# Calculated formation energy and minimum direct gap of crystals of four elements

The formation energy and minimum direct gap of 16 crystals of four elements were obtained from LAK calculations performed with VASP 6.6.1 and are collected in the table.

```
crystal,structure,formation energy (eV/atom),minimum direct gap (eV)
AlGaInAs3,P3m1,-0.48,0.8
InBSbP,P3m1,0.03,0.8
Al3GaSbAs3,Ima2,-0.45,1.0
K2Ca2BiAs,P4mm,-0.82,1.3
GaBSbP,P3m1,-0.11,1.3
KScTeS,R3m,-1.67,1.8
YSc2Ga2N5,R3m,-1.20,2.0
LiTaCu2Se4,P-42m,-0.82,2.1
SiGeSn2O8,C2/m,-2.11,2.4
YScInN3,P3m1,-1.29,2.6
ZnAlGaSe4,I-4,-0.89,2.8
Mg2HfTiO6,R3,-3.42,4.3
Lu2NbAlO7,Cm,-3.46,4.4
ZrHf2GeO8,P-42m,-3.40,4.5
SrBIF4,F-43m,-2.99,5.5
Li2HClO,Pnma,-1.87,5.6
```

The 5 crystals that contain oxygen have a mean minimum direct gap of 4.2 eV, while the mean for the others is 2.0 eV. Crystals with a larger minimum direct gap tend to have a lower formation energy. A departure from this tendency is seen for Li2HClO and Mg2HfTiO6. Although the minimum direct gap of Li2HClO (5.6 eV) is larger than that of Mg2HfTiO6 (4.3 eV), its formation energy is higher, at -1.87 eV/atom against -3.42 eV/atom.